Computed formation energy and band gap of crystals that contain zirconium

This table holds calculated values, not measured ones: the formation energy and band gap of 16 crystals that contain zirconium, obtained with r2SCAN+D3(BJ) in GPAW. Unlike the other columns, the mean atomic mass follows from the formula alone.

```
crystal            formation energy (eV/atom)  mean atomic mass (u)  band gap (eV)
ZrF4 (Ccce)                            -3.988                    33            6.2
Zr2TiVS8 (P-3m1)                       -1.565                    45            0.0
ZrNb3S8 (P-3m1)                        -1.391                    52            0.0
ZrTiSe2S2 (Cm)                         -1.575                    60            0.3
Zr3Se2S4 (P-1)                         -1.791                    62            0.9
ZrSeS (P2/m)                           -1.738                    67            0.7
ZrPtAs2Cl2 (P2/m)                      -0.623                    85            0.0
ZrHf3Se3S5 (Pm)                        -1.772                    85            0.9
Zr3TeSe5 (P3m1)                        -1.496                    88            0.0
ZrHfSe3S (C2/m)                        -1.653                    90            0.6
Zr3TaSe8 (P2/m)                        -1.400                    91            0.0
Zr2HfTaSe8 (P2/m)                      -1.392                    98            0.0
Zr4Te5Se3 (Pm)                         -1.256                   103            0.0
ZrHf3Se8 (C2/m)                        -1.568                   105            0.7
ZrTe3 (P2_1/m)                         -0.844                   119            0.0
Zr3TaTe8 (P2/m)                        -0.888                   123            0.0
```

Of all the crystals here, ZrPtAs2Cl2 has the highest formation energy (-0.623 eV/atom), while ZrF4 has the lowest (-3.988 eV/atom). A larger band gap usually goes with a lower formation energy here. The tendency does not hold for ZrHf3Se8 and ZrHfSe3S. The band gap of ZrHf3Se8 is 0.7 eV and that of ZrHfSe3S is 0.6 eV, but the formation energy of ZrHf3Se8, -1.568 eV/atom, is higher than the -1.653 eV/atom of ZrHfSe3S.